## Change in volume per atom, substitution energy and distance to the site's neighbours of arsenic-doped crystals that contain carbon

The change in volume per atom, substitution energy and distance to the site's neighbours of 8 arsenic-doped crystals that contain carbon were calculated with PBEsol. The program was VASP. The results are in the table.

```
crystal	crystal structure	defect	change in volume (%)	substitution energy (eV)	mean distance to neighbours (Å)
C	diamond	As-doped, +0.5% biaxial strain in the (111) plane, cell of 32 atoms	2.97	9.496	1.80
SiC	R3m	As-doped, cell of 40 atoms	3.70	3.861	2.22
WSiC2	P3m1	As-doped, −0.5% biaxial strain in the (0001) plane, cell of 32 atoms	1.86	2.243	2.25
Si4PbC5	P3m1	As-doped, cell of 30 atoms	4.77	2.112	2.28
TiSiC2	P3m1	As-doped, −1.5% biaxial strain in the (0001) plane, cell of 32 atoms	2.43	2.067	2.31
Si2GeC	P-4m2	As-doped, cell of 32 atoms	0.23	0.111	2.34
In4CN3	Pm-3m	As-doped, cell of 32 atoms	4.18	-0.907	2.56
Ba2Ag2CS	P-6m2	As-doped, cell of 24 atoms	3.69	-4.155	2.76
```

As-doped Ba2Ag2CS has the largest distance to the site's neighbours in the table, 2.76 Å. The smallest distance to the site's neighbours belongs to As-doped C, with 1.80 Å. The order by substitution energy is the exact reverse of the order by distance to the site's neighbours. We treat neutral defects only. Atoms are exchanged with the pure elements, and the energies are given on that basis.